This table reports calculated density of states near the Fermi level, substitution energy and distance to the site's neighbours for 13 gallium-doped crystals that contain antimony. The calculations were made with PBEsol in VASP.

```
crystal	crystal structure	defect	DOS within 0.4 eV of the Fermi level (states/eV per atom)	substitution energy (eV)	mean distance to neighbours (Å)
NbCoSb	half-Heusler	Ga-doped, cell of 24 atoms	1.084	-1.2	2.510
InAuSb2	P3m1	Ga-doped, cell of 36 atoms	0.541	-0.6	2.686
CdSnSb2	R3m	Ga-doped, cell of 28 atoms	0.216	-0.3	2.657
AlBSb2	R3m	Ga-doped, cell of 28 atoms	0.095	-0.1	2.574
ScNi2Sb	Heusler	Ga-doped, cell of 32 atoms	0.527	0.0	2.571
NaZnSb	P4/nmm	Ga-doped, cell of 24 atoms	0.121	0.2	2.767
Ti4Sb3	I-43d	Ga-doped, cell of 28 atoms	0.872	0.2	2.714
BiSb3	R3m	Ga-doped, cell of 28 atoms	0.285	0.3	2.972
SnSb	rock salt	Ga-doped, cell of 32 atoms	0.482	0.4	2.965
Mg4InSb	R-3m	Ga-doped, cell of 24 atoms	0.251	0.4	2.799
AuSb2	Pa-3	Ga-doped, cell of 24 atoms	0.374	0.4	2.794
TiSb2	I4/mcm	Ga-doped, cell of 24 atoms	0.463	0.5	2.886
La5Sb3	P6_3/mcm	Ga-doped, cell of 32 atoms	1.076	1.9	3.316
```

Ga-doped La5Sb3 has the highest substitution energy in the table, at 1.9 eV, while Ga-doped NbCoSb has the lowest, at -1.2 eV. As a tendency, the distance to the site's neighbours and the substitution energy rise together: the crystals whose distance to the site's neighbours is larger are mostly those whose substitution energy is higher. The tendency does not hold for Ga-doped InAuSb2 and Ga-doped ScNi2Sb. The distance to the site's neighbours is 2.686 Å for Ga-doped InAuSb2 and 2.571 Å for Ga-doped ScNi2Sb, so it is larger for Ga-doped InAuSb2, whereas the substitution energy of Ga-doped InAuSb2 (-0.6 eV) is lower than that of Ga-doped ScNi2Sb (0.0 eV). Another case I found runs against the trend as well. For Ga-doped BiSb3 the distance to the site's neighbours is 2.972 Å and for Ga-doped Mg4InSb it is 2.799 Å, so Ga-doped BiSb3 has the larger distance to the site's neighbours. Even so, the substitution energy of Ga-doped BiSb3, 0.3 eV, is lower than that of Ga-doped Mg4InSb, 0.4 eV.